This table holds density and volume per atom for 11 crystals of space group R-3m. The values come from LDA calculations in Quantum ESPRESSO.

| crystal | density (g/cm³) | volume per atom (Å³) |
|---|---|---|
| ScBN2 | 4.3 | 8.0 |
| TiTaC2 | 10.2 | 10.2 |
| Ta4NbC5 | 13.5 | 10.8 |
| Zr2Nb3N5 | 8.2 | 10.8 |
| NaTlO2 | 8.3 | 12.9 |
| CaCN2 | 2.4 | 13.7 |
| KTlO2 | 7.7 | 14.9 |
| RbTlO2 | 8.4 | 15.9 |
| SrCN2 | 3.3 | 16.2 |
| HgPbS2 | 8.9 | 22.1 |
| Sr2IN | 5.2 | 25.1 |

No clear trend links volume per atom and density across these crystals. Density equals mean atomic mass over volume per atom. The factor 1.6605 converts the quotient from u/Å³ to g/cm³. For RbTlO2 and SrCN2, the volume per atom is close (15.9 Å³, 16.2 Å³), while the density is not (8.4 g/cm³, 3.3 g/cm³). The density ranges from 2.4 g/cm³ for CaCN2 to 13.5 g/cm³ for Ta4NbC5.